**Calculated Debye temperature and mean nearest-neighbour distance for crystals that contain rubidium**

We look at 13 crystals that contain rubidium in this table. The Debye temperature and mean nearest-neighbour distance were calculated with PET-MAD-S 1.6, using UPET.

| crystal | elastic Debye temperature (K) | mean nearest-neighbour distance (Å) |
|---|---|---|
| CsRbPtI6 (F-43m) | 103 | 3.00 |
| Cs3RbAu4 (Im-3m) | 104 | 3.65 |
| CsRb3Au4 (Im-3m) | 109 | 3.57 |
| Cs3RbLi2In2I12 (R3m) | 114 | 3.16 |
| Rb2CdI3Cl (Immm) | 121 | 3.08 |
| Rb2LiAu3 (P-3m1) | 126 | 3.05 |
| Cs3RbF4 (Pm-3m) | 184 | 2.97 |
| RbKTiCl6 (F-43m) | 189 | 2.61 |
| CsRb3F4 (Pm-3m) | 207 | 2.87 |
| RbKCu6S4 (Cm) | 269 | 2.44 |
| RbLuF4 (R-3m) | 288 | 2.28 |
| Rb2MgF4 (I4/mmm) | 328 | 2.25 |
| CsRbMg2F6 (P4/mmm) | 432 | 2.22 |

Crystals with a larger mean nearest-neighbour distance tend to have a lower Debye temperature. Take Cs3RbLi2In2I12 and CsRbPtI6. The mean nearest-neighbour distance of Cs3RbLi2In2I12 is larger, 3.16 Å against 3.00 Å. But its Debye temperature is higher, 114 K against 103 K.